## Crystals that contain zinc, calculated volume per atom and band gap

The table lists the volume per atom and band gap of 15 crystals that contain zinc, calculated with PBEsol in GPAW. The mean atomic mass in the table is taken from the chemical formula, not from the calculations.

| crystal | structure | volume per atom (Å³) | band gap (eV) | mean atomic mass (u) |
|---|---|---|---|---|
| LiZnAg2 | Heusler | 14.9 | 0.000 | 72.02 |
| ZnPbSe2 | R-3m | 22.9 | 0.000 | 107.63 |
| ZnPb2SeS2 | P3m1 | 22.9 | 0.000 | 103.81 |
| Nb4ZnAl6Ag2Si3 | Pmm2 | 15.5 | 0.000 | 56.18 |
| MnZn3 | Cu3Au type | 13.0 | 0.000 | 62.77 |
| Hf3ZnGa3Co2 | P-6 | 15.4 | 0.000 | 103.10 |
| ZnCuO2 | P4/mmm | 9.4 | 0.000 | 40.23 |
| La2NbZnO6 | P4/mmm | 12.6 | 0.000 | 53.21 |
| Zn2Sn2SbAsP2 | P1 | 24.9 | 0.147 | 78.35 |
| Zn2CdHgSe4 | P3m1 | 25.3 | 0.149 | 94.96 |
| Zn3HgTe4 | Cm | 29.3 | 0.641 | 113.39 |
| Zn2CdHgP2Br2 | Pmm2 | 25.8 | 1.221 | 83.19 |
| Zn3SeS2 | R3 | 20.2 | 1.727 | 56.54 |
| MgZn2Al2Si3N8 | Pm | 10.5 | 2.071 | 25.33 |
| CaZnC2O6 | R-3 | 10.7 | 4.041 | 22.55 |

At 29.3 Å³, the volume per atom of Zn3HgTe4 is the largest in the set. That of ZnCuO2, 9.4 Å³, is the smallest. The volume per atom is mostly larger where the mean atomic mass is higher, though not in every case. The tendency does not hold for ZnPbSe2 and Zn2CdHgP2Br2. Although ZnPbSe2 has the higher mean atomic mass, 107.63 u compared with 83.19 u, its volume per atom of 22.9 Å³ is smaller than the 25.8 Å³ of Zn2CdHgP2Br2.

As is usual for PBEsol, the calculated band gaps are expected to be smaller than measured ones.